# Calculated formation energy, mean nearest-neighbour distance and density of crystals of space group R-3m that contain zinc

Calculations with r2SCAN in the unnamed code provided the formation energy, mean nearest-neighbour distance and density for the 7 crystals of space group R-3m that contain zinc in the following table. From the formula alone follows the mean atomic mass, so this column is not a calculated result.

```
crystal   mean atomic mass (u)  formation energy (eV/atom)  mean nearest-neighbour distance (Å)  density (g/cm³)
Li5Zn2                    23.6                     -0.0991                                 2.67              2.5
MgZn3S4                   43.6                     -0.9307                                 2.54              4.4
CaZnO2                    34.4                     -2.3138                                 2.25              4.9
MgZnSe2                   61.9                     -0.9752                                 2.68              5.2
MgZn3Se4                  67.0                     -0.7499                                 2.67              5.8
MgZn3O4                   35.6                     -1.8910                                 2.12              6.1
La2Zn17                   73.1                     -0.2922                                 2.64              7.5
```

At 7.5 g/cm³, the density of La2Zn17 is the highest in the table, while Li5Zn2 has the lowest, 2.5 g/cm³. Crystals with a higher density mostly have a higher mean atomic mass as well. One case against the tendency: MgZn3O4, with a higher density than MgZnSe2 (6.1 g/cm³ against 5.2 g/cm³), has a mean atomic mass of 35.6 u, which is lower than the 61.9 u of MgZnSe2. With a volume per atom of 19.67 Å³, against 9.61 Å³ for MgZn3O4, MgZnSe2 ends up less dense even though its atoms weigh more.